A look at minimum direct gap, volume per atom and formation energy in crystals of space group I4mm

For 12 crystals of space group I4mm, we calculated the minimum direct gap, volume per atom and formation energy. The calculations used r2SCAN and were carried out in VASP 6.6.1. The mean atomic mass comes from the formula alone, not from the calculations.

<table>
<tr><th>crystal</th><th>mean atomic mass (u)</th><th>minimum direct gap (eV)</th><th>volume per atom (Å³)</th><th>formation energy (eV/atom)</th></tr>
<tr><td>Ba2Ca2BiPS</td><td>90</td><td>0.737</td><td>33.843</td><td>−1.486</td></tr>
<tr><td>Hg2IF</td><td>137</td><td>3.008</td><td>30.643</td><td>−0.789</td></tr>
<tr><td>BaCa3Nb2Al2O12</td><td>34</td><td>1.268</td><td>11.882</td><td>−3.237</td></tr>
<tr><td>Ba3HfTiO7</td><td>63</td><td>2.409</td><td>15.035</td><td>−3.488</td></tr>
<tr><td>ZrTiPb2O6</td><td>65</td><td>3.034</td><td>13.493</td><td>−2.663</td></tr>
<tr><td>ZrMoO5</td><td>38</td><td>1.240</td><td>19.418</td><td>−2.626</td></tr>
<tr><td>Hg2ICl</td><td>141</td><td>2.825</td><td>33.421</td><td>−0.543</td></tr>
<tr><td>SnPb2Se2S</td><td>121</td><td>0.310</td><td>28.089</td><td>−0.582</td></tr>
<tr><td>HfSnPb2O6</td><td>81</td><td>3.164</td><td>13.929</td><td>−2.240</td></tr>
<tr><td>Cs2SnI4BrCl</td><td>112</td><td>0.759</td><td>42.733</td><td>−1.367</td></tr>
<tr><td>Ge4PbTe2Se3</td><td>99</td><td>0.296</td><td>26.568</td><td>−0.171</td></tr>
<tr><td>Ba2Ca2BiSbS</td><td>103</td><td>0.860</td><td>36.078</td><td>−1.592</td></tr>
</table>

Crystals with a larger volume per atom tend to have a higher mean atomic mass as well. Compare Ba2Ca2BiPS with SnPb2Se2S. The volume per atom is 33.843 Å³ for Ba2Ca2BiPS and 28.089 Å³ for SnPb2Se2S. The mean atomic mass is 90 u for Ba2Ca2BiPS and 121 u for SnPb2Se2S. So Ba2Ca2BiPS has the larger volume per atom but the lower mean atomic mass. The volume per atom of Ba2Ca2BiPS is 33.843 Å³, and that of Hg2ICl is 33.421 Å³. These are nearly the same. The mean atomic mass, 90 u against 141 u, is clearly not. On average, the volume per atom is 14.751 Å³ for the 5 crystals that contain oxygen. For the rest, it is 33.054 Å³. At the top of the volume per atom scale sits Cs2SnI4BrCl, with 42.733 Å³. At the bottom sits BaCa3Nb2Al2O12, with 11.882 Å³. Whether all of these crystals can be made is a question these calculations leave open. Some exist only on paper.